### A look at lattice parameter a and density in crystals of space group P-6m2 that contain nitrogen

For 6 crystals of space group P-6m2 that contain nitrogen, we calculated the lattice parameter a and density with PBE+rVV10L, using VASP 6.6.1, and gathered the results in the table. The mean atomic mass is not a calculated result. It follows directly from each crystal's formula.

| crystal | a (Å) | density (g/cm³) | mean atomic mass (u) |
|---|---|---|---|
| B2SbN | 3.36 | 4.185 | 39 |
| B2AsN | 3.06 | 3.308 | 28 |
| TaNbN2 | 2.97 | 11.742 | 75 |
| B2PN | 2.92 | 2.163 | 17 |
| AlBN2 | 2.88 | 2.137 | 16 |
| BN | 2.51 | 2.229 | 12 |

B2SbN has the largest lattice parameter a in the table, at 3.36 Å, and BN the smallest, at 2.51 Å. A larger lattice parameter a mostly comes with a higher mean atomic mass. The trend does not hold for B2SbN and TaNbN2. With 3.36 Å against 2.97 Å, B2SbN is the one whose lattice parameter a is larger, but its mean atomic mass is lower (39 u against 75 u). Down the group, the lattice parameter a climbs steadily: B2PN 2.92 Å, B2AsN 3.06 Å, B2SbN 3.36 Å.